# Crystals of four elements: minimum direct gap and formation energy

I ran 7 crystals of four elements through VASP at the PBE level. The table gives their minimum direct gap and formation energy. I didn't calculate the mean atomic mass. It's taken from the formula of each crystal.

| crystal | minimum direct gap (eV) | mean atomic mass (u) | formation energy (eV/atom) |
|---|---|---|---|
| La2LuAlO6 (P-6m2) | 3.470 | 57.6 | -3.29 |
| Sc2SiSnO7 (Cm) | 3.926 | 31.7 | -2.77 |
| RbZr2BiO6 (P4/mmm) | 2.577 | 57.3 | -2.52 |
| Y2ScInN4 (Pmmm) | 0.646 | 49.2 | -1.21 |
| ZrHfTi2S8 (Amm2) | 0.296 | 51.8 | -1.11 |
| Mg2Zn2SeS3 (Amm2) | 2.097 | 44.3 | -1.06 |
| GeSn4Te4Se (R3m) | 0.358 | 113.7 | -0.27 |

Formation energy and minimum direct gap tend to go opposite ways. Where the formation energy is higher, the minimum direct gap is usually smaller. Sc2SiSnO7 and La2LuAlO6 go against this. Sc2SiSnO7 has the higher formation energy of the two (-2.77 eV/atom against -3.29 eV/atom), but its minimum direct gap is larger: 3.926 eV against 3.470 eV. Of these crystals, 3 contain oxygen. Their mean minimum direct gap is 3.324 eV, against 0.849 eV for the rest.